## Crystals of two elements: density and volume per atom

Here we list density and volume per atom for 16 crystals of two elements. The calculations used r2SCAN and were run in VASP. The mean atomic mass is not a calculated result. It follows from the formula.

```
crystal             mean atomic mass (u)  density (g/cm³)  volume per atom (Å³)
TiSi (zinc blende)                    38             2.59                  24.3
SiC (Pmma)                            20             3.12                  10.7
Si3Ge (Cu3Au type)                    39             4.21                  15.5
SnS (Pnma)                            75             4.91                  25.5
GeSn2 (P3m1)                         103             5.53                  31.0
SnTe2 (rutile)                       125             5.80                  35.7
YCu (CsCl type)                       76             6.08                  20.8
NbP (P4/nmm)                          62             6.31                  16.3
SnO2 (fluorite)                       50             7.65                  10.9
NbAs (I4_1md)                         84             7.92                  17.6
HfO2 (rutile)                         70             9.40                  12.4
PtP (zinc blende)                    113             9.95                  18.9
GdO (P4mm)                            87            10.71                  13.4
AuSn (NiAs type)                     158            11.37                  23.1
TaAs (rock salt)                     128            11.79                  18.0
Hf3Au (Cu3Au type)                   183            15.11                  20.1
```

As a rule of thumb, a higher mean atomic mass comes with a higher density in this table. Some crystals do not follow it. The trend does not hold for GeSn2 and HfO2. Mean atomic mass: 103 u for GeSn2, 70 u for HfO2. Density: 5.53 g/cm³ for GeSn2, 9.40 g/cm³ for HfO2. So GeSn2 has the higher mean atomic mass, but its density is lower. Density is mean atomic mass divided by volume per atom. GeSn2 has the heavier atoms. But its volume per atom is 31.0 Å³, while that of HfO2 is 12.4 Å³. The extra room makes GeSn2 the less dense crystal.